The formation energy and band gap of crystals that contain yttrium

The 16 crystals that contain yttrium in the table below are compared by their formation energy and band gap, which were computed with Quantum ESPRESSO 7.5 at the LDA level. The column for mean atomic mass follows from the formula alone and is therefore not a calculated result.

```json
[
  {"crystal": "YClO", "structure": "P4/nmm", "formation energy (eV/atom)": -3.467, "band gap (eV)": 4.70, "mean atomic mass (u)": 46.8},
  {"crystal": "YScIn2N4", "structure": "P2/m", "formation energy (eV/atom)": -1.089, "band gap (eV)": 1.82, "mean atomic mass (u)": 52.4},
  {"crystal": "YSc2InN4", "structure": "Pmm2", "formation energy (eV/atom)": -1.640, "band gap (eV)": 0.63, "mean atomic mass (u)": 43.7},
  {"crystal": "YSc2InN4", "structure": "R-3m", "formation energy (eV/atom)": -1.648, "band gap (eV)": 0.59, "mean atomic mass (u)": 43.7},
  {"crystal": "YAlIn2N4", "structure": "P2/m", "formation energy (eV/atom)": -0.779, "band gap (eV)": 0.48, "mean atomic mass (u)": 50.2},
  {"crystal": "Y2Sc4AlInN8", "structure": "Fmmm", "formation energy (eV/atom)": -1.787, "band gap (eV)": 0.48, "mean atomic mass (u)": 38.2},
  {"crystal": "Y2ScGaN4", "structure": "R-3m", "formation energy (eV/atom)": -1.637, "band gap (eV)": 0.45, "mean atomic mass (u)": 43.6},
  {"crystal": "YPtSb", "structure": "half-Heusler", "formation energy (eV/atom)": -1.256, "band gap (eV)": 0.43, "mean atomic mass (u)": 135.2},
  {"crystal": "Y6ScInN8", "structure": "C2/m", "formation energy (eV/atom)": -1.840, "band gap (eV)": 0.41, "mean atomic mass (u)": 50.3},
  {"crystal": "Y2Sc6AlInN10", "structure": "P1", "formation energy (eV/atom)": -1.915, "band gap (eV)": 0.39, "mean atomic mass (u)": 36.5},
  {"crystal": "YScAlN3", "structure": "P3m1", "formation energy (eV/atom)": -1.851, "band gap (eV)": 0.17, "mean atomic mass (u)": 33.8},
  {"crystal": "Y3Sc5N8", "structure": "Cmm2", "formation energy (eV/atom)": -2.185, "band gap (eV)": 0.00, "mean atomic mass (u)": 37.7},
  {"crystal": "LaYRu4Si4", "structure": "Cmmm", "formation energy (eV/atom)": -0.905, "band gap (eV)": 0.00, "mean atomic mass (u)": 74.4},
  {"crystal": "YInPd2", "structure": "Heusler", "formation energy (eV/atom)": -0.859, "band gap (eV)": 0.00, "mean atomic mass (u)": 104.1},
  {"crystal": "YScN2", "structure": "Cm", "formation energy (eV/atom)": -2.155, "band gap (eV)": 0.00, "mean atomic mass (u)": 40.5},
  {"crystal": "Y6SiPbC2", "structure": "P4/mmm", "formation energy (eV/atom)": -0.606, "band gap (eV)": 0.00, "mean atomic mass (u)": 79.3}
]
```

The formation energy ranges from -3.467 eV/atom for YClO, which has the lowest formation energy, up to -0.606 eV/atom for Y6SiPbC2, which has the highest formation energy. The formation energy and the mean atomic mass appear to be linked, since a higher formation energy generally comes with a higher mean atomic mass in this set. When Y2Sc4AlInN8 and YClO are compared, the tendency is reversed: Y2Sc4AlInN8 has the higher formation energy, -1.787 eV/atom against -3.467 eV/atom, yet its mean atomic mass is lower, 38.2 u against 46.8 u.